Results for crystals that contain oxygen: volume per atom and density

Here are 10 crystals that contain oxygen with their volume per atom and density, calculated with PET-MAD-S 1.6 using UPET 0.3.1. Unlike the other columns, the mean atomic mass is simply worked out from the formula.

| crystal | volume per atom (Å³) | mean atomic mass (u) | density (g/cm³) |
|---|---|---|---|
| ScAlO3 (R3m) | 10.370 | 23.99 | 3.8 |
| SrO2 (I4/mmm) | 13.967 | 39.87 | 4.7 |
| MgZn3O4 (Cm) | 11.804 | 35.56 | 5.0 |
| YNbO4 (C2/c) | 12.321 | 40.97 | 5.5 |
| BaSb2O6 (P-31m) | 15.879 | 52.98 | 5.5 |
| Ba2ZrTiO6 (Amm2) | 14.063 | 50.97 | 6.0 |
| La4TeSO4 (Cmmm) | 21.018 | 77.93 | 6.2 |
| ZrHfSiGeO8 (I-4) | 10.085 | 41.54 | 6.8 |
| ZrHfW2O8 (C222) | 12.812 | 63.78 | 8.3 |
| WO2 (P4_2/mnm) | 10.995 | 71.95 | 10.9 |

Looking at density, WO2 comes out highest at 10.9 g/cm³ and ScAlO3 lowest at 3.8 g/cm³. Crystals with a higher density mostly have a higher mean atomic mass as well, though not in every case.

ZrHfSiGeO8 doesn't follow this. Its density is higher than that of BaSb2O6 (6.8 g/cm³ against 5.5 g/cm³), yet its mean atomic mass, 41.54 u, is lower than the 52.98 u of BaSb2O6. Volume per atom explains it: 15.879 Å³ for BaSb2O6 against 10.085 Å³ for ZrHfSiGeO8. Dividing the heavier mean mass of BaSb2O6 by that larger volume still leaves it with the lower density. Another case is ZrHfW2O8, which has a higher density than La4TeSO4 (8.3 g/cm³ vs. 6.2 g/cm³) and still ends up with a lower mean atomic mass: 63.78 u, compared with 77.93 u for La4TeSO4. The lower density of La4TeSO4 comes entirely from the space its atoms occupy. Each takes 21.018 Å³ on average, while those of ZrHfW2O8 take 12.812 Å³, and this difference outweighs the heavier atoms of La4TeSO4.